The table gives maximum atomic spin moment and density of states near the Fermi level of 9 films that contain platinum. These are calculated values, obtained with LDA in FLEUR. The input structures had already been relaxed using PBE.

```json
[
  {"crystal": "NiPt(110)", "crystal structure": "–", "film": "12 Å, Pt at the surface", "max. spin moment of an atom (μB)": 0.8, "DOS within 0.2 eV of the Fermi level (states/eV per atom)": 1.732},
  {"crystal": "Ni2CuPt(100)", "crystal structure": "–", "film": "9 Å, Cu at the surface", "max. spin moment of an atom (μB)": 0.7, "DOS within 0.2 eV of the Fermi level (states/eV per atom)": 1.523},
  {"crystal": "Ni2PdPt(110)", "crystal structure": "Pmmm", "film": "8.7 Å", "max. spin moment of an atom (μB)": 0.8, "DOS within 0.2 eV of the Fermi level (states/eV per atom)": 1.820},
  {"crystal": "Ni2Pt3(001)", "crystal structure": "–", "film": "10 Å, Ni at the surface", "max. spin moment of an atom (μB)": 0.8, "DOS within 0.2 eV of the Fermi level (states/eV per atom)": 1.881},
  {"crystal": "Ni2PtRu(100)", "crystal structure": "–", "film": "9 Å, Ru at the surface", "max. spin moment of an atom (μB)": 0.6, "DOS within 0.2 eV of the Fermi level (states/eV per atom)": 1.958},
  {"crystal": "Ni3CuPt2(110)", "crystal structure": "–", "film": "12 Å, Cu at the surface", "max. spin moment of an atom (μB)": 0.7, "DOS within 0.2 eV of the Fermi level (states/eV per atom)": 1.657},
  {"crystal": "Co2Pt5Mo3(100)", "crystal structure": "–", "film": "11 Å, Co at the surface", "max. spin moment of an atom (μB)": 1.7, "DOS within 0.2 eV of the Fermi level (states/eV per atom)": 1.132},
  {"crystal": "Fe3Pt(111)", "crystal structure": "Cu3Au type", "film": "6.5 Å", "max. spin moment of an atom (μB)": 2.8, "DOS within 0.2 eV of the Fermi level (states/eV per atom)": 1.410},
  {"crystal": "TiCo2Pt(110)", "crystal structure": "–", "film": "8 Å, Pt at the surface", "max. spin moment of an atom (μB)": 1.4, "DOS within 0.2 eV of the Fermi level (states/eV per atom)": 1.435}
]
```

The trend is negative. Crystals whose density of states near the Fermi level is higher usually show a smaller maximum atomic spin moment. Ni2PdPt(110) and Ni2CuPt(100) go against this. Ni2PdPt(110) has the higher density of states near the Fermi level (1.820 states/eV per atom against 1.523 states/eV per atom), yet its maximum atomic spin moment is larger: 0.8 μB against 0.7 μB.

Grouped by whether they contain nickel: mean maximum atomic spin moment is 0.7 μB for the 6 that do and 2.0 μB for those that do not. The maximum atomic spin moment ranges from 0.6 μB for Ni2PtRu(100) to 2.8 μB for Fe3Pt(111).